Table of ionisation energy, electron affinity and band gap for films that contain silicon

We calculated the ionisation energy, electron affinity and band gap of 17 films that contain silicon with HSE06 in VASP, and the table summarizes the results. Before these calculations, the structures were relaxed with a different method, PBE.

<table>
<tr><th>crystal</th><th>crystal structure</th><th>film</th><th>ionisation energy (eV)</th><th>electron affinity (eV)</th><th>band gap (eV)</th></tr>
<tr><td>MgSiN2(010)</td><td>Pna2_1</td><td>16.2 Å</td><td>6.4</td><td>2.11</td><td>4.3</td></tr>
<tr><td>Si3Sn(11-20)</td><td>P3m1</td><td>4.1 Å, H-capped</td><td>5.9</td><td>2.53</td><td>3.4</td></tr>
<tr><td>SiGe2(100)</td><td>Pmn2_1</td><td>4.0 Å, H-capped</td><td>5.5</td><td>2.61</td><td>2.9</td></tr>
<tr><td>HfSiO4(110)</td><td>F-43m</td><td>5.9 Å</td><td>8.9</td><td>2.76</td><td>6.1</td></tr>
<tr><td>SiSn(100)</td><td>Pmm2</td><td>6.4 Å, H-capped</td><td>5.1</td><td>3.07</td><td>2.0</td></tr>
<tr><td>SiC(110)</td><td>zinc blende</td><td>13.9 Å, H-capped</td><td>5.7</td><td>3.10</td><td>2.6</td></tr>
<tr><td>Si3Ge2Sn(100)</td><td>Imm2</td><td>6.1 Å, H-capped</td><td>5.0</td><td>3.23</td><td>1.8</td></tr>
<tr><td>SiGeSn(010)</td><td>Cm</td><td>8.4 Å, H-capped</td><td>5.0</td><td>3.25</td><td>1.8</td></tr>
<tr><td>Si3GeSn2(100)</td><td>Imm2</td><td>6.2 Å, H-capped</td><td>5.0</td><td>3.38</td><td>1.6</td></tr>
<tr><td>SiGeO4(010)</td><td>P2_12_12</td><td>4.7 Å</td><td>9.1</td><td>3.61</td><td>5.5</td></tr>
<tr><td>MgSiP2(010)</td><td>Pna2_1</td><td>8.1 Å</td><td>6.1</td><td>3.78</td><td>2.3</td></tr>
<tr><td>SiO2(001)</td><td>–</td><td>8 Å, Si at the surface</td><td>8.2</td><td>3.88</td><td>4.3</td></tr>
<tr><td>SiGe2Sn(100)</td><td>C2/m</td><td>20.5 Å, H-capped</td><td>4.6</td><td>3.96</td><td>0.7</td></tr>
<tr><td>SiS2(110)</td><td>I-42d</td><td>13.4 Å</td><td>7.5</td><td>3.99</td><td>3.5</td></tr>
<tr><td>Zn2Si2BiAsP2(11-20)</td><td>–</td><td>8 Å, Bi at the surface</td><td>4.2</td><td>4.02</td><td>0.2</td></tr>
<tr><td>Si2GeO6(001)</td><td>–</td><td>8 Å, Ge at the surface</td><td>7.6</td><td>4.72</td><td>2.9</td></tr>
<tr><td>SiCO4(110)</td><td>C222_1</td><td>13.5 Å</td><td>10.0</td><td>4.95</td><td>5.1</td></tr>
</table>

HfSiO4(110) has the largest band gap in the table (6.1 eV), and Zn2Si2BiAsP2(11-20) the smallest (0.2 eV). Crystals with a larger band gap mostly have a higher ionisation energy as well, though this is a tendency and not a strict rule. Compare SiGe2(100) with MgSiP2(010). Although SiGe2(100) has the larger band gap (2.9 eV versus 2.3 eV), its ionisation energy of 5.5 eV is lower than the 6.1 eV of MgSiP2(010). The mean band gap is 4.8 eV for the 5 crystals that contain oxygen and 2.3 eV for all others.